### Calculated density of states near the Fermi level and density of crystals that contain nitrogen

We calculated the density of states near the Fermi level and density for 8 crystals that contain nitrogen with r2SCAN+D3(BJ) in the unnamed code, and the results are listed below.

| crystal | DOS within 0.2 eV of the Fermi level (states/eV per atom) | density (g/cm³) |
|---|---|---|
| In3BSb2N2 (Pm) | 0.2 | 6.312 |
| Al3BSb2N2 (Pm) | 0.2 | 4.558 |
| WMoN2 (P-6m2) | 0.5 | 12.701 |
| NbMoN2 (P-6m2) | 0.4 | 8.694 |
| W2N3 (P6_3/mmc) | 0.4 | 12.241 |
| TaMoN2 (P-6m2) | 0.5 | 12.230 |
| VMoN2 (P-6m2) | 0.5 | 7.887 |
| Ga3BSb2N2 (Pm) | 0.2 | 6.068 |

Of all the crystals in the table, WMoN2 has the highest density, 12.701 g/cm³, and Al3BSb2N2 has the lowest, 4.558 g/cm³. There is a tendency here: a higher density usually goes along with a higher density of states near the Fermi level. W2N3 and VMoN2 go against this. With 12.241 g/cm³, W2N3 has the higher density (for VMoN2 it is 7.887 g/cm³), but the density of states near the Fermi level of W2N3, 0.4 states/eV per atom, is lower than that of VMoN2, 0.5 states/eV per atom.